This table holds calculated lattice parameter a and density of states near the Fermi level for 6 crystals of space group P4/mmm that contain sulfur. The calculations used PBEsol and were run in SIESTA. I did not calculate the mean atomic mass. It comes directly from the chemical formula.

| crystal | a (Å) | DOS within 0.2 eV of the Fermi level (states/eV per atom) | mean atomic mass (u) |
|---|---|---|---|
| CdPbTeS | 4.3392 | 0.1 | 119.8 |
| Na2Mg3P2S | 3.8684 | 0.2 | 26.6 |
| Ti2SnPbS6 | 4.7072 | 0.3 | 61.4 |
| KCu4S3 | 3.8331 | 0.4 | 48.7 |
| SrRuSO2 | 3.9333 | 0.7 | 50.5 |
| RuPbSO2 | 3.9320 | 0.7 | 74.5 |

The mean atomic mass and the lattice parameter a tend to move together in this set: crystals with a higher mean atomic mass usually have a larger lattice parameter a. Against this trend, CdPbTeS has a lattice parameter a of 4.3392 Å, which is smaller than the 4.7072 Å of Ti2SnPbS6, although its mean atomic mass of 119.8 u is higher than the 61.4 u of Ti2SnPbS6. The lattice parameter a is largest for Ti2SnPbS6 (4.7072 Å) and smallest for KCu4S3 (3.8331 Å).